**The elastic constant C44 and volume per atom of crystals of space group I-4m2**

For 8 crystals of space group I-4m2, the elastic constant C44 and volume per atom were calculated with PET-MAD-S 1.6 in UPET, and the results are collected in the following table. The column of mean atomic masses is derived from the formulae and does not depend on the calculations.

| crystal | mean atomic mass (u) | C44 (GPa) | volume per atom (Å³) |
|---|---|---|---|
| Sn4Pb | 136.41 | 21.77 | 36.85 |
| Hg5SeS4 | 121.02 | 19.51 | 26.84 |
| Si3GeSn2 | 65.72 | 46.67 | 25.31 |
| Si4Ge5Sn | 59.42 | 51.06 | 22.74 |
| Zn4HgS5 | 62.24 | 36.97 | 20.76 |
| Si2GeSnC2 | 45.26 | 116.68 | 15.28 |
| Ga5AsN4 | 47.96 | 78.62 | 13.18 |
| B3PN2 | 15.24 | 300.64 | 7.60 |

As a rule, though not without exceptions, the crystals with the higher mean atomic masses are those with the lower elastic constants C44. An exception is provided by Sn4Pb and Hg5SeS4. The mean atomic mass is higher for Sn4Pb, at 136.41 u compared with 121.02 u, yet the elastic constant C44 of Sn4Pb is higher, at 21.77 GPa compared with 19.51 GPa. The values of the elastic constant C44 extend from 19.51 GPa, obtained for Hg5SeS4, up to 300.64 GPa, obtained for B3PN2.